### Table of volume per atom and density for crystals that contain tungsten

The table below lists the volume per atom and density of 9 crystals that contain tungsten, calculated with PBE in the unnamed code.

| crystal | volume per atom (Å³) | density (g/cm³) |
|---|---|---|
| W4N (P-4m2) | 14.26 | 17.46 |
| CuW2 (P6/mmm) | 15.47 | 15.43 |
| ZnW (Cmcm) | 16.15 | 12.81 |
| TiW2 (P-3m1) | 16.61 | 13.85 |
| Ti3W (P6_3/mmc) | 16.87 | 8.06 |
| W3Bi (Cu3Au type) | 18.10 | 17.44 |
| W3Si2 (P4/mmm) | 18.15 | 11.12 |
| Zr3W4Se (P4/mmm) | 18.57 | 12.16 |
| ZrWS3 (cubic perovskite) | 23.78 | 5.18 |

As a rule, though not without exceptions, a higher density is accompanied by a smaller volume per atom. A counterexample is provided by W3Bi and ZnW. The former has the higher density, 17.44 g/cm³ as opposed to 12.81 g/cm³, but the larger volume per atom, 18.10 Å³ as opposed to 16.15 Å³. Although the atoms of W3Bi occupy more volume than those of ZnW, W3Bi has the higher density. This follows entirely from the mean atomic mass, which is 190 u for W3Bi and 125 u for ZnW.